### Calculated density of states near the Fermi level and Fermi velocity of crystals of the Cu3Au type

So far, 14 crystals of the Cu3Au type have been calculated with LDA (VWN) in FLEUR, and their density of states near the Fermi level and Fermi velocity are listed in the table. As input, the calculations used structures previously relaxed with PBE. The mean atomic mass is not a calculated result but follows from the formula.

```
crystal  DOS within 0.2 eV of the Fermi level (states/eV per atom)  mean Fermi velocity (×10⁵ m/s)  mean atomic mass (u)
InAg3                                                        0.311                          12.138                109.61
Cd3Pd                                                        0.321                          11.645                110.91
Cu3Au                                                        0.270                           8.551                 96.90
LaBi3                                                        0.592                           7.725                191.46
MnZn3                                                        0.601                           4.650                 62.77
VAg3                                                         0.760                           3.259                 93.64
La3Ga                                                        1.363                           3.093                121.61
PdPt3                                                        1.835                           3.091                172.91
FeCo3                                                        1.204                           3.023                 58.16
FePt3                                                        1.226                           2.932                160.27
VPt3                                                         1.141                           2.537                159.05
Ni3Pt                                                        1.751                           2.428                 92.79
MnNi3                                                        1.263                           2.041                 57.75
Mn3Ge                                                        1.228                           1.769                 59.36
```

In general, the density of states near the Fermi level is lower where the Fermi velocity is higher, with some exceptions. Against this trend, La3Ga has a higher Fermi velocity than VPt3 (3.093 ×10⁵ m/s and 2.537 ×10⁵ m/s), but its density of states near the Fermi level of 1.363 states/eV per atom is higher than the 1.141 states/eV per atom of VPt3. For Fermi velocity, the range runs from 1.769 ×10⁵ m/s for Mn3Ge up to 12.138 ×10⁵ m/s for InAg3.